The table below lists the volume per atom and formation energy of 12 crystals of four elements, calculated with PET-OMat-S in UPET.

```
crystal      structure  volume per atom (Å³)  formation energy (eV/atom)
Al2B2P3N          Fmm2                13.639                     −0.3216
Zr2Ge3Sn2C         R3m                25.187                      0.2317
NbCo2ReP2       Pmn2_1                12.386                     −0.6230
Sc2AlGaN4         Imm2                10.489                     −1.2089
Mg3SiGe2N6        P31m                11.907                     −0.5768
Zr4V4ReW3         C2/m                17.529                     −0.1658
ZnIn2Te2Se2       Fmm2                32.013                     −0.4870
Co2Ni2Si7Ge       Fmm2                13.264                     −0.3827
HfTiRuN3          P3m1                10.416                     −1.0267
SiGeSn3C3         P3m1                17.699                      0.4407
Al2In5Sb2N5        R3m                18.841                     −0.0606
AlGa3As2N2        P3m1                16.921                     −0.2100
```

The largest volume per atom in the set belongs to ZnIn2Te2Se2 (32.013 Å³), and the smallest belongs to HfTiRuN3 (10.416 Å³). On the whole, the formation energy follows the volume per atom. Where the volume per atom is larger, the formation energy is usually higher too. Not every pair follows it, however. For ZnIn2Te2Se2 the volume per atom is 32.013 Å³ and for Zr4V4ReW3 it is 17.529 Å³, so ZnIn2Te2Se2 has the larger volume per atom, but its formation energy of −0.4870 eV/atom is lower than the −0.1658 eV/atom found for Zr4V4ReW3. Averaged over the 6 crystals that contain nitrogen, the volume per atom is 13.702 Å³, against 19.680 Å³ for the rest.